# Calculated density, maximum zone-centre phonon frequency without LO shift and minimum optical phonon frequency: crystals of space group Pm

The table below collects the density, maximum zone-centre phonon frequency without LO shift and minimum optical phonon frequency for 8 crystals of space group Pm, computed with PBEsol in VASP 6.6.1. Mean atomic mass is different: there is no calculation behind it, just the chemical formula.

```
crystal     density (g/cm³)  max. phonon at Γ, no LO shift (cm⁻¹)  mean atomic mass (u)  min. optical phonon at Γ (cm⁻¹)
MgZn2CdS4              3.85                                 365.6                    49                               46
CsNaH2O2               2.92                                3729.8                    32                             -214
ZnSnO2                 6.03                                 492.5                    54                              106
MgZn2CdSe4             4.90                                 295.7                    73                               37
CrCuSO                 5.41                                 556.8                    41                               54
KNaH2O2                2.02                                3693.2                    16                             -275
ZrSnPb2O6              8.45                                 712.8                    72                              -53
RbNaH2O2               2.51                                3716.9                    24                             -167
```

If we look down the minimum optical phonon frequency column, ZnSnO2 has the highest minimum optical phonon frequency, 106 cm⁻¹, while KNaH2O2 has the lowest minimum optical phonon frequency, -275 cm⁻¹. Broadly, crystals with a higher density also have a higher minimum optical phonon frequency, though not every pair follows this. One exception is ZrSnPb2O6 against MgZn2CdS4: ZrSnPb2O6 has the higher density (8.45 g/cm³ against 3.85 g/cm³), yet its minimum optical phonon frequency is lower, -53 cm⁻¹ against 46 cm⁻¹. Look at this series, where one element moves down its group and nothing else changes: KNaH2O2 -275 cm⁻¹, RbNaH2O2 -167 cm⁻¹, CsNaH2O2 -214 cm⁻¹. The minimum optical phonon frequency goes up at some steps and down at others.

Here's how to read the minus signs in the frequency column: each one marks an imaginary phonon frequency. Where those show up, the structure isn't stable in the form we computed. Whether all of these crystals can be made is not something these calculations show, and some are known only on paper.